We calculated the lattice parameter b, mean nearest-neighbour distance, formation energy and density of states near the Fermi level of 11 crystals of space group P2/m with rev-vdW-DF2 in CP2K. The table gives the values.

```
crystal      b (Å)  mean nearest-neighbour distance (Å)  formation energy (eV/atom)  DOS within 0.2 eV of the Fermi level (states/eV per atom)
NbSnS4      3.5795                                2.515                       −0.76                                                      0.448
HfTi2NbN4   3.0809                                2.157                       −1.81                                                      0.428
PtWTe4      3.8292                                2.744                        0.05                                                      0.611
ZrTaS4      3.4737                                2.486                       −1.52                                                      0.350
HfMoTe2Se2  3.6476                                2.682                       −0.64                                                      0.672
PtWSe4      3.5705                                2.550                       −0.19                                                      0.539
PtWS4       3.4148                                2.411                       −0.52                                                      0.467
TaWS4       3.2839                                2.439                       −1.02                                                      0.519
ZrSnSe2S2   3.7634                                2.646                       −0.89                                                      0.238
HfTiNb2N4   3.0950                                2.171                       −1.66                                                      0.397
Ti4Si3Ge    3.6502                                2.610                       −0.50                                                      0.527
```

In this set, the mean nearest-neighbour distance was largest for PtWTe4, with 2.744 Å, and smallest for HfTi2NbN4, with 2.157 Å. Crystals with a larger mean nearest-neighbour distance mostly had a larger lattice parameter b as well. HfMoTe2Se2 did not follow this tendency. Its mean nearest-neighbour distance was larger than that of ZrSnSe2S2 (2.682 Å against 2.646 Å), yet its lattice parameter b was smaller, at 3.6476 Å against 3.7634 Å.